For 7 crystals of space group P-3m1, the formation energy and volume per atom were calculated with PET-OMAD-S using UPET 0.3.1 and are given below. Mean atomic masses are obtained from the chemical formula, not from the calculations.

```
crystal	formation energy (eV/atom)	mean atomic mass (u)	volume per atom (Å³)
Zr2NbN3	-1.707	53	11.337
Al3Pd2	-0.785	59	15.770
Cs2GaCuCl6	-1.395	61	26.477
HfNb2N3	-1.429	68	10.755
Li3YBi2	-0.723	88	21.959
Cd5PbSe6	-0.478	104	23.267
La2ScIn9	-0.426	113	24.645
```

Of the crystals listed, La2ScIn9 has the highest formation energy (-0.426 eV/atom) and Zr2NbN3 the lowest (-1.707 eV/atom). Crystals with a higher formation energy mostly have a higher mean atomic mass as well. Al3Pd2 and HfNb2N3 run against this tendency. The formation energy is -0.785 eV/atom for Al3Pd2 and -1.429 eV/atom for HfNb2N3, but the mean atomic mass of Al3Pd2, 59 u, is lower than that of HfNb2N3, 68 u.